**Crystals of space group Pmm2: lattice parameter b and lattice parameter a**

This table covers 6 crystals of space group Pmm2. Its columns give the lattice parameter b and lattice parameter a, computed with HISS using the unnamed plane-wave code.

```
crystal      b (Å)  a (Å)
Pb6Te3Se2S  6.3253  4.426
Al3InSb4    8.8106  4.404
Al3InAs4    8.1395  4.067
Al3InP4     7.8550  3.924
Al2In2P3N   7.6239  3.856
Al3InN4     6.3832  3.166
```

Pb6Te3Se2S has the largest lattice parameter a here, 4.426 Å. Al3InN4 has the smallest, 3.166 Å. The lattice parameter a and the lattice parameter b do not track each other here. Knowing one tells you little about the other. Pb6Te3Se2S and Al3InSb4 almost match in lattice parameter a: 4.426 Å against 4.404 Å. In lattice parameter b they differ clearly: 6.3253 Å against 8.8106 Å.